## Calculated effective hole mass and effective electron mass for crystals that contain scandium

For 9 crystals that contain scandium, the effective hole mass and effective electron mass were calculated with SCAN in VASP 6.6.1. The results are listed in the table below. The crystal structures were relaxed beforehand with r2SCAN.

| crystal | structure | hole mass (mₑ) | electron mass (mₑ) |
|---|---|---|---|
| Sc4GaN5 | R-3m | 0.642 | 0.34 |
| LaSc3S6 | Imm2 | 0.628 | 0.71 |
| LaScB2Se6 | R-3 | 0.561 | 1.05 |
| LaSc3Se6 | Imm2 | 0.524 | 0.67 |
| YScAl4N6 | Cm | 0.501 | 0.44 |
| YSc2AlN4 | C2/m | 0.418 | 0.32 |
| Sc4AlN5 | R-3m | 0.407 | 0.29 |
| Sc4InN5 | R-3m | 0.398 | 0.41 |
| YSc4N5 | R-3m | 0.353 | 0.23 |

Sorted by effective hole mass, the crystals fall roughly into the same order by effective electron mass. A larger effective hole mass usually comes with a larger effective electron mass. Compare Sc4GaN5 (effective hole mass 0.642 mₑ, effective electron mass 0.34 mₑ) with LaSc3Se6 (effective hole mass 0.524 mₑ, effective electron mass 0.67 mₑ). The effective hole mass is larger for Sc4GaN5, but the effective electron mass is smaller, contrary to the tendency. Of the crystals listed, Sc4GaN5 has the largest effective hole mass, 0.642 mₑ, and YSc4N5 has the smallest, 0.353 mₑ. The members of the series Sc4AlN5 0.407 mₑ, Sc4GaN5 0.642 mₑ, Sc4InN5 0.398 mₑ differ in a single element, taken from successive periods of one group. Their effective hole masses go up at some steps and down at others. Averaged over the 3 crystals that contain lanthanum, the effective hole mass is 0.571 mₑ, compared with 0.453 mₑ for the rest.

A calculated result does not establish that a crystal can be made, and some of the crystals considered here exist only on paper.